# Calculated maximum gap near the Fermi level and defect formation energy of oxygen interstitials

This table holds the maximum gap near the Fermi level and defect formation energy of 14 oxygen interstitials. All values were computed in Quantum ESPRESSO at the PBEsol level.

| crystal | crystal structure | defect | max. gap near the Fermi level (eV) | defect formation energy (eV) |
|---|---|---|---|---|
| SiO2 | rutile | O interstitial, cell of 49 atoms | 5.3 | 5.412 |
| AlGaO3 | R-3 | O interstitial, cell of 41 atoms | 3.5 | 3.192 |
| AlGaIn2O6 | R3 | O interstitial, cell of 41 atoms | 2.0 | 2.173 |
| MgGeO3 | R32 | O interstitial, cell of 41 atoms | 3.0 | 2.110 |
| ZrO2 | P4_2/nmc | O interstitial, cell of 49 atoms | 4.0 | 1.765 |
| ZrHf2TiO8 | Pm | O interstitial, cell of 25 atoms | 2.6 | 1.731 |
| MgZn5O6 | P3m1 | O interstitial, cell of 37 atoms | 0.8 | 1.583 |
| BaTi2PbO6 | Pmm2 | O interstitial, cell of 31 atoms | 1.6 | 1.491 |
| Ba2ZrTiO6 | P4mm | O interstitial, cell of 31 atoms | 2.5 | 1.239 |
| YInN2 | R-3m | O interstitial, cell of 29 atoms | 1.7 | 0.126 |
| AlBN2 | P3m1 | O interstitial, −1.6% biaxial strain in the (0001) plane, cell of 37 atoms | 4.0 | -0.064 |
| CuH | wurtzite | O interstitial, cell of 49 atoms | 0.7 | -1.088 |
| Li3Sb | P6_3/mmc | O interstitial, cell of 25 atoms | 0.4 | -2.472 |
| Si | R-3m | O interstitial, −2% biaxial strain in the (111) plane, cell of 33 atoms | 0.4 | -2.607 |

Averaged over the 9 crystals that contain oxygen, the maximum gap near the Fermi level is 2.8 eV. Over the rest it is 1.4 eV. As a tendency, the crystals with the higher defect formation energies are also those with the larger maximum gaps near the Fermi level, with some exceptions. One case against the tendency: the O interstitial in AlGaIn2O6 has a defect formation energy of 2.173 eV and the O interstitial in AlBN2 one of -0.064 eV, but the maximum gap near the Fermi level of the O interstitial in AlGaIn2O6 (2.0 eV) is smaller than that of the O interstitial in AlBN2 (4.0 eV).